For 14 crystals that contain tin, the table gives the minimum optical phonon frequency, elastic constant C44 and mean nearest-neighbour distance that PET-MAD-S 1.6 calculations in UPET yield. Unlike the other columns, the mean atomic mass comes from the formula alone, not from the calculations.

```
crystal	min. optical phonon at Γ (cm⁻¹)	mean atomic mass (u)	C44 (GPa)	mean nearest-neighbour distance (Å)
Si6SnC7 (R3m)	84.2	26.52	127.99	1.897
MgSnN2 (P3m1)	140.7	42.76	55.54	2.045
Li2AuSn (F-43m)	112.1	82.39	54.61	2.806
Sn2Pb3SeS4 (R3m)	12.7	106.62	40.31	2.961
Si4GeSn (P3m1)	59.7	50.61	37.38	2.415
LiInPtSn (F-43m)	88.5	108.89	32.65	2.860
Cd2Sn2Se3S (R3m)	31.3	91.40	27.41	2.856
Na2AuSn (F-43m)	67.3	90.41	26.04	3.015
InAgAuSn (P3m1)	66.7	134.59	23.93	2.814
BeAg2SnS4 (I-4)	39.6	58.96	23.86	2.268
K2Sn2SbP (P3m1)	41.0	78.06	18.61	2.985
GeSnTeSe (P4/mmm)	-121.2	99.48	16.09	2.996
BaSn2Sb2 (P-3m1)	46.3	123.65	15.90	3.059
MgAgAuSn (F-43m)	46.9	111.96	8.33	2.922
```

As a rule, the mean nearest-neighbour distance is smaller where the elastic constant C44 is higher. Compare Sn2Pb3SeS4 with BeAg2SnS4: the elastic constant C44 is 40.31 GPa for Sn2Pb3SeS4 and 23.86 GPa for BeAg2SnS4, while the mean nearest-neighbour distance is 2.961 Å and 2.268 Å. So the crystal with the higher elastic constant C44 here has the larger mean nearest-neighbour distance.

The table lists imaginary frequencies as negative numbers. Any such value shows that the structure, as given, is not stable.